The table that follows gathers 6 single layers that contain tellurium together with their mean nearest-neighbour distance, minimum direct gap, effective hole mass and effective electron mass. The values are not measured but calculated, with r2SCAN as implemented in VASP 6.6.1.

```
crystal     mean nearest-neighbour distance (Å)  minimum direct gap (eV)  hole mass (mₑ)  electron mass (mₑ)
BaBi2Te4                                  3.205                      1.6           0.592                0.14
CdSnBi4Te8                                3.016                      0.5           0.602                0.12
ScBi2SbTe6                                2.969                      1.4           0.933                0.25
VReTe4                                    2.681                      0.8           1.048                0.80
Al2TeSe                                   2.520                      2.5           0.253                0.43
W2TeS3                                    2.458                      1.7           2.540                0.40
```

By and large, mean nearest-neighbour distance and effective electron mass run against each other in this table. A counterexample: VReTe4 (mean nearest-neighbour distance 2.681 Å, effective electron mass 0.80 mₑ) and W2TeS3 (mean nearest-neighbour distance 2.458 Å, effective electron mass 0.40 mₑ). The mean nearest-neighbour distance of VReTe4 is larger, yet its effective electron mass is larger.